Calculated basal-plane lattice thermal conductivity at 300 K, Poisson's ratio and minimum optical phonon frequency for crystals of space group R-3m

I ran PET-OMAD-S calculations in UPET 0.3.1 for 8 crystals of space group R-3m. The table gives their basal-plane lattice thermal conductivity at 300 K, Poisson's ratio and minimum optical phonon frequency.

```
crystal,basal-plane lattice thermal conductivity at 300 K (W/(m K)),Poisson's ratio,min. optical phonon at Γ (cm⁻¹)
MgGeN2,22.2,0.186,212.7
ScAl2GaN4,12.9,0.218,129.7
InAlN2,10.9,0.229,189.9
RbYS2,4.7,0.245,76.0
Sc2AlInN4,10.3,0.261,117.5
Sc2GaIn2N5,6.9,0.297,77.4
K4HgP2,0.9,0.303,48.9
K4BeP2,1.1,0.347,48.5
```

The basal-plane lattice thermal conductivity at 300 K of MgGeN2 is the highest here, 22.2 W/(m K). The basal-plane lattice thermal conductivity at 300 K of K4HgP2 is the lowest, 0.9 W/(m K). Crystals with a higher basal-plane lattice thermal conductivity at 300 K mostly have a higher minimum optical phonon frequency as well. It is a tendency, not a strict rule. ScAl2GaN4 and InAlN2 go against this. ScAl2GaN4 has the higher basal-plane lattice thermal conductivity at 300 K, 12.9 W/(m K) against 10.9 W/(m K). Yet its minimum optical phonon frequency is lower, 129.7 cm⁻¹ against 189.9 cm⁻¹. Averaged over the 5 crystals that contain nitrogen, the basal-plane lattice thermal conductivity at 300 K is 12.6 W/(m K). For the rest it is 2.2 W/(m K).